### Fermi velocity, mean nearest-neighbour distance and density of states near the Fermi level in crystals of space group P2/m

This table covers 9 crystals of space group P2/m. Its columns give the Fermi velocity, mean nearest-neighbour distance and density of states near the Fermi level. The numbers come from PBEsol calculations run in VASP. One column is different from the others. The mean atomic mass comes from the formula, not from the calculations.

```
crystal  mean Fermi velocity (×10⁵ m/s)  mean atomic mass (u)  mean nearest-neighbour distance (Å)  DOS within 0.2 eV of the Fermi level (states/eV per atom)
GeBiTe2                           7.818                 134.2                               3.0912                                                      0.498
Nb3W                              4.842                 115.6                               2.7754                                                      1.049
Cu2AgPt                           7.277                 107.5                               2.6365                                                      0.343
LuVMo2                            3.675                 104.5                               2.6467                                                      0.992
CoNiPd2                           2.480                  82.6                               2.5917                                                      1.356
Ti3W                              2.281                  81.9                               2.6757                                                      1.434
Al2CuPt                           7.379                  78.1                               2.6004                                                      0.322
FeCo2Ni                           2.984                  58.1                               2.4602                                                      0.878
MnCoNi2                           2.439                  57.8                               2.4457                                                      1.311
```

Let us start with the mean nearest-neighbour distance. GeBiTe2 has the largest mean nearest-neighbour distance in the table, at 3.0912 Å. MnCoNi2 has the smallest, at 2.4457 Å. Now compare the mean atomic mass with the mean nearest-neighbour distance. Crystals with a higher mean atomic mass mostly have a larger mean nearest-neighbour distance as well. This is a tendency, not a strict rule. Not every crystal follows this trend. Compare Cu2AgPt with Ti3W. Cu2AgPt has the higher mean atomic mass of the two, 107.5 u against 81.9 u. Yet its mean nearest-neighbour distance is smaller, 2.6365 Å against 2.6757 Å.